Crystals that contain manganese compared by mean nearest-neighbour distance and net spin moment per atom

I calculated the mean nearest-neighbour distance and net spin moment per atom for 13 crystals that contain manganese with PBEsol, using VASP, and put the results in the table below.

| crystal | structure | mean nearest-neighbour distance (Å) | net moment per atom (μB) |
|---|---|---|---|
| BaMnSn2 | I4/mmm | 2.9788 | 0.0 |
| Mn2InAu | P4/mmm | 2.7267 | 0.0 |
| MnFe2 | C2/m | 2.4148 | 0.0 |
| LiMg14MnO16 | P4/mmm | 2.0466 | 0.1 |
| BaSrMnWO6 | R-3m | 2.1257 | 0.4 |
| Y2Mn2S7 | Fd-3m | 2.3902 | 0.5 |
| BaSrMn2O6 | P-6m2 | 2.0737 | 0.6 |
| Mn2CdSiO6 | P-3m1 | 1.8843 | 0.8 |
| Mg3Mn2CdO6 | Cm | 2.0054 | 0.8 |
| MnGaRh2 | Heusler | 2.5854 | 1.0 |
| MnFeNi5Pt | Pmmm | 2.4743 | 1.2 |
| MnInFeCo | F-43m | 2.5633 | 1.4 |
| Mn3Fe5 | Cmm2 | 2.3890 | 1.6 |

In this set, knowing the mean nearest-neighbour distance doesn't tell you much about the net spin moment per atom. The 4 crystals that contain iron have a mean net spin moment per atom of 1.1 μB. The rest come to 0.5 μB. MnFe2 and Mn3Fe5 have nearly the same mean nearest-neighbour distance (2.4148 Å and 2.3890 Å), but clearly different values of net spin moment per atom: 0.0 μB and 1.6 μB.